**Table of Young's modulus, bulk modulus and density: crystals that contain molybdenum**

Below are Young's modulus, bulk modulus and density for 18 crystals that contain molybdenum. The values come from MACE-MPA-0 calculations run in MACE.

| crystal | structure | Young's modulus (GPa) | bulk modulus (GPa) | density (g/cm³) |
|---|---|---|---|---|
| W4MoC5 | Cm | 598 | 465 | 14.44 |
| CrMo2N3 | R-3 | 501 | 404 | 8.37 |
| Ta2WMoSi8 | C222 | 391 | 253 | 8.64 |
| CoRu5Mo2 | Amm2 | 373 | 285 | 11.23 |
| Nb2MoSi6 | C222 | 365 | 231 | 5.82 |
| Co3Pt3Mo2 | Pmmm | 332 | 252 | 14.39 |
| TiWMoSi3 | Amm2 | 284 | 219 | 8.03 |
| Co3Ni3WMo | P3m1 | 283 | 235 | 11.17 |
| RuW3Mo2 | Amm2 | 260 | 287 | 15.07 |
| MoTe2O9 | Cmmm | 222 | 132 | 4.53 |
| Al3Mo | I4/mmm | 208 | 152 | 5.05 |
| NbMo | Cmmm | 207 | 250 | 9.34 |
| CoMoGe | P-62m | 191 | 217 | 9.50 |
| TiIrMo2O8 | P2/m | 182 | 203 | 6.69 |
| NiRuMo | C2/m | 175 | 227 | 10.50 |
| NbRu4Mo | C2/m | 163 | 310 | 10.86 |
| Sr3HfMoO7 | I4mm | 162 | 129 | 6.14 |
| Ni4WMo3 | P-6m2 | 123 | 272 | 10.99 |

- 15.07 g/cm³ for RuW3Mo2 is the highest density listed. The lowest is 4.53 g/cm³, for MoTe2O9.
- Crystals with a higher bulk modulus mostly have a higher density as well.
- Against the trend, CrMo2N3 has a higher bulk modulus than Co3Ni3WMo, 404 GPa against 235 GPa, and a density that is lower, 8.37 g/cm³ against 11.17 g/cm³.
- The bulk modulus of Co3Pt3Mo2 (252 GPa) hardly differs from that of NbMo (250 GPa). Their density, at 14.39 g/cm³ and 9.34 g/cm³, differs a good deal.
- Split the table into the 3 crystals that contain oxygen and the rest. The mean density is 5.79 g/cm³ in the first group and 10.23 g/cm³ in the second.